For 8 films that contain phosphorus I have computed the ionisation energy, minimum direct gap and electron affinity with PBE0@PBE, using GPAW. The results are collected in the table below. Before these calculations, I relaxed the structures with a different method, PBEsol.

| crystal | crystal structure | film | ionisation energy (eV) | minimum direct gap (eV) | electron affinity (eV) |
|---|---|---|---|---|---|
| RbBa2PCl2(11-20) | P-6m2 | 6.7 Å | 3.2 | 1.745 | 1.465 |
| Al2In2As3P(010) | Cm | 6.2 Å | 5.9 | 1.751 | 4.308 |
| AlInP2(11-20) | R3m | 6.0 Å | 6.2 | 1.909 | 4.364 |
| Ga3AsP2(010) | Cm | 5.8 Å | 6.0 | 1.946 | 4.393 |
| AlGaSbP(11-20) | R3m | 8.2 Å | 5.7 | 2.388 | 3.578 |
| Ga3As2P(11-20) | P3m1 | 9.9 Å | 5.8 | 2.564 | 3.729 |
| Li4PCl(11-20) | R-3m | 8.4 Å | 4.8 | 2.842 | 2.005 |
| Al3AsP2(010) | Imm2 | 11.8 Å | 6.3 | 2.968 | 3.961 |

There is a tendency, though not a strict one, for the ionisation energy to increase with the electron affinity. Consider Ga3AsP2(010) and Al3AsP2(010). The electron affinity is 4.393 eV for Ga3AsP2(010) and 3.961 eV for Al3AsP2(010), so Ga3AsP2(010) has the larger electron affinity. Its ionisation energy, however, is lower: 6.0 eV, as against 6.3 eV. If I take only the 4 crystals that contain arsenic, the mean electron affinity comes to 4.098 eV. The remaining crystals give a mean of 2.853 eV. No crystal in the table exceeds Ga3AsP2(010) in electron affinity (4.393 eV), and none falls below RbBa2PCl2(11-20) (1.465 eV).